## Table of maximum atomic spin moment and maximum gap near the Fermi level for point defects in crystals that contain oxygen

GPAW calculations at the HSE06@PBE level gave the maximum atomic spin moment and maximum gap near the Fermi level of the 6 point defects in crystals that contain oxygen listed here. All calculations use structures relaxed earlier with PBEsol.

| crystal | crystal structure | defect | max. spin moment of an atom (μB) | max. gap near the Fermi level (eV) |
|---|---|---|---|---|
| SiO2 | C2 | Si vacancy (site 1 of 2), cell of 35 atoms | 0.392 | 4.083 |
| ZrO2 | Pnma | 12.5% N | 0.263 | 2.950 |
| SnSiO4 | P-42_1m | 6.25% N | 0.255 | 1.785 |
| Al2O3 | R3m | P-doped, cell of 35 atoms | 0.250 | 1.701 |
| YNbO4 | C2/c | 12.5% N | 0.250 | 2.597 |
| TaNbAl2N4O2 | P1 | Si-doped, cell of 30 atoms | 0.178 | 1.498 |

The Si vacancy in SiO2 has the largest maximum gap near the Fermi level in the table (4.083 eV), and Si-doped TaNbAl2N4O2 has the smallest (1.498 eV). As a rule, a larger maximum atomic spin moment goes with a larger maximum gap near the Fermi level in this table. SnSiO4 with 6.25% N runs against this: its maximum atomic spin moment is larger than that of YNbO4 with 12.5% N (0.255 μB against 0.250 μB), but its maximum gap near the Fermi level is smaller (1.785 eV against 2.597 eV).